Here are 18 crystals of space group P3m1, each with its elastic constant C12, mean nearest-neighbour distance, minimum optical phonon frequency and elastic constant C11. The numbers come from calculations with MACE-MPA-0, run in MACE 0.3.16.

```
crystal      C12 (GPa)  mean nearest-neighbour distance (Å)  min. optical phonon at Γ (cm⁻¹)  C11 (GPa)
InBAsN              38                               1.8642                             78.0        112
Al3PN2              87                               1.9733                            122.8        219
MgZn3O4            109                               1.9983                             73.1        192
Mg3Cd5O8            67                               2.0896                             25.8        122
TiVMoN3            177                               2.1011                             63.5        425
Al2Ga6As7N          66                               2.3746                             29.6        108
TiCo6Si3Ge3        116                               2.3917                            -69.3        293
MgZn2HgS4           45                               2.4104                             30.7         88
Al2Ga4As5P          58                               2.4572                             38.5        125
CoCuSbAs            86                               2.4675                             84.8        163
Al2CuRh2           126                               2.4836                            126.3        204
HfCo2Cu            109                               2.5207                             42.3        134
ZnCoTe2             32                               2.5526                             46.7         54
ZnHg3Se2S2          36                               2.5601                             19.2         57
InCuAgPd3          100                               2.7093                             73.6        192
CdPbSe2             23                               2.7684                             13.4         38
TiSnTe              24                               2.7776                             50.9         56
CdAg2Sn             45                               2.9542                             27.4         64
```

TiVMoN3 has the highest elastic constant C11 in the table. The lowest belongs to CdPbSe2. Look down the table, and a pattern appears. A higher elastic constant C11 generally goes with a higher elastic constant C12. Al3PN2 and MgZn3O4 go against this tendency. Al3PN2 has the higher elastic constant C11, 219 GPa against 192 GPa. Yet its elastic constant C12 is lower, 87 GPa against 109 GPa. A negative entry in this table should not be read literally. It marks an imaginary phonon frequency. Such a frequency tells us that the crystal is not stable in this form.